A table of crystals that contain fluorine and their transverse speed of sound and volume per atom

Below are calculated transverse speed of sound and volume per atom for 8 crystals that contain fluorine. The calculations used LDA and ran in GPAW.

| crystal | transverse speed of sound (km/s) | volume per atom (Å³) |
|---|---|---|
| NaTlF4 (R-3m) | 2.073 | 12.7 |
| Cs2NaFeF6 (Fm-3m) | 2.300 | 15.3 |
| TaVF (Cm) | 2.509 | 12.9 |
| PbClF (P4/nmm) | 1.759 | 18.9 |
| Hg3PbF8 (Pm-3m) | 1.565 | 14.1 |
| CaZnSbF (P4/nmm) | 1.488 | 18.5 |
| Cs2NaBiF6 (Fm-3m) | 1.958 | 17.8 |
| Li3HF2 (C2/c) | 5.015 | 7.8 |

Sort the crystals by volume per atom, and the transverse speed of sound mostly falls as you go. Not every crystal fits. Cs2NaBiF6 has a larger volume per atom than Hg3PbF8, 17.8 Å³ against 14.1 Å³. Yet its transverse speed of sound is higher, 1.958 km/s against 1.565 km/s. Li3HF2 has the highest transverse speed of sound in the table, at 5.015 km/s. CaZnSbF has the lowest, at 1.488 km/s.